Maximum atomic spin moment and maximum gap near the Fermi level of zinc-doped crystals

For 6 zinc-doped crystals, we calculated the maximum atomic spin moment and maximum gap near the Fermi level with PBEsol, using SIESTA, and collect the results here. Structural relaxation was done separately, with r2SCAN.

| crystal | crystal structure | defect | max. spin moment of an atom (μB) | max. gap near the Fermi level (eV) |
|---|---|---|---|---|
| In2Si2O7 | Fd-3m | Zn-doped, cell of 44 atoms | 0.094 | 1.96 |
| Sc2AlGaO6 | R3 | Zn-doped, cell of 40 atoms | 0.120 | 4.03 |
| InCl3 | – | Zn-doped, sheet, cell of 32 atoms | 0.123 | 3.81 |
| YGaO3 | Pnma | Zn-doped, cell of 40 atoms | 0.156 | 3.70 |
| Al2SiO5 | Pnma | Zn-doped, cell of 32 atoms | 0.162 | 4.71 |
| LiNbO3 | R3c | Zn-doped, cell of 40 atoms | 0.770 | 2.58 |

The largest maximum gap near the Fermi level in the table belongs to Zn-doped Al2SiO5 (4.71 eV), the smallest to Zn-doped In2Si2O7 (1.96 eV). Within this set, maximum atomic spin moment and maximum gap near the Fermi level appear unrelated.